Using VASP 6.6.1 with PBEsol, the maximum atomic spin moment, gap between filled and empty levels, maximum shift of a host atom and outward shift of the neighbours were calculated for 18 point defects in crystals that contain magnesium, and the table below presents them side by side.

```
crystal	crystal structure	defect	max. spin moment of an atom (μB)	gap between filled and empty levels (eV)	max. shift of a host atom (Å)	mean outward shift of neighbours (Å)
MgMn3Te4	P-4m2	Mn-on-Mg antisite, cell of 32 atoms	4.131	1.1	0.09	-0.092
MgVCrO4	Imma	Mg vacancy, cell of 27 atoms	2.673	0.0	0.09	0.080
MgGeO3	R32	Ge vacancy, cell of 39 atoms	0.466	0.0	0.24	0.199
Mg4ZrTiO8	C2/m	Mg vacancy (6-fold site), cell of 27 atoms	0.440	0.3	0.34	0.200
MgF2	P4_2/mnm	Mg vacancy, −2.4% biaxial strain in the (001) plane, cell of 23 atoms	0.397	0.0	0.19	0.139
MgSiO3	Pnma	Si vacancy, cell of 39 atoms	0.395	0.0	0.29	0.161
Mg2ZnCdO4	P3m1	Zn vacancy, cell of 31 atoms	0.334	0.0	0.22	0.184
Mg3CdF8	Cmmm	Mg vacancy (site 2 of 2), cell of 23 atoms	0.327	0.0	0.23	0.125
MgSc2O4	spinel	Mg vacancy, cell of 27 atoms	0.321	0.0	0.18	0.177
Mg3CdO4	Pm	Cd vacancy, cell of 31 atoms	0.319	0.0	0.48	0.145
MgO	wurtzite	Mg vacancy, cell of 35 atoms	0.317	0.0	0.32	0.231
Mg4Se3S	Pm	Mg vacancy (site 4 of 4), cell of 31 atoms	0.313	0.0	0.20	-0.167
MgZnO2	Pmn2_1	Zn vacancy, +2% biaxial strain in the (001) plane, cell of 31 atoms	0.279	0.0	0.26	0.234
Mg2GeO4	spinel	Mg vacancy, cell of 27 atoms	0.266	0.0	0.13	0.100
Mg2Zn2CdO5	Cm	Mg vacancy (site 2 of 2), cell of 29 atoms	0.262	0.0	0.26	0.222
Mg3ZnO4	R-3m	Mg vacancy (site 1 of 2), cell of 31 atoms	0.239	0.0	0.16	0.128
MgI2	–	Mg vacancy, sheet, cell of 35 atoms	0.139	0.0	0.08	0.051
MgZnAl2Ga2O8	Imm2	Mg-on-Ga antisite, cell of 28 atoms	0.124	0.0	0.07	0.057
```

Of all the crystals in the table, the Zn vacancy in MgZnO2 has the largest outward shift of the neighbours, at 0.234 Å, whereas the Mg vacancy in Mg4Se3S has the smallest outward shift of the neighbours, at -0.167 Å. On the whole, the outward shift of the neighbours and the maximum shift of a host atom rise together: where the outward shift of the neighbours is larger, the maximum shift of a host atom is mostly larger too, with some exceptions. The Zn vacancy in MgZnO2 and the Cd vacancy in Mg3CdO4 run against this tendency. The Zn vacancy in MgZnO2 has the larger outward shift of the neighbours (0.234 Å against 0.145 Å), while its maximum shift of a host atom of 0.26 Å is smaller than the 0.48 Å of the Cd vacancy in Mg3CdO4. Averaged over the 13 crystals that contain oxygen, the outward shift of the neighbours comes to 0.163 Å. The remaining crystals give a mean of 0.011 Å.